# Results for crystals of space group Cmcm: densities of states near the Fermi level

The following table gives calculated values for 7 crystals of space group Cmcm: the densities of states near the Fermi level, obtained with rSCAN in GPAW. All crystal structures had first been relaxed with PBEsol, and the calculations start from these. The mean atomic mass in the table is fixed by the formula of each crystal, so no calculation is needed for it.

```
crystal,DOS within 0.2 eV of the Fermi level (states/eV per atom),mean atomic mass (u)
BaPb,0.35,172.3
CePt,2.98,167.6
BaSn,0.32,128.0
BaGe,0.26,105.0
BaSi,0.25,82.7
NiB,0.26,34.8
TiSi2,0.25,34.7
```

There is a general trend in the table. When the mean atomic mass is higher, the density of states near the Fermi level is in most cases higher as well. An exception can be seen in BaPb and CePt. With a mean atomic mass of 172.3 u against 167.6 u, BaPb has the higher mean atomic mass, and still its density of states near the Fermi level is lower: 0.35 states/eV per atom against 2.98 states/eV per atom for CePt.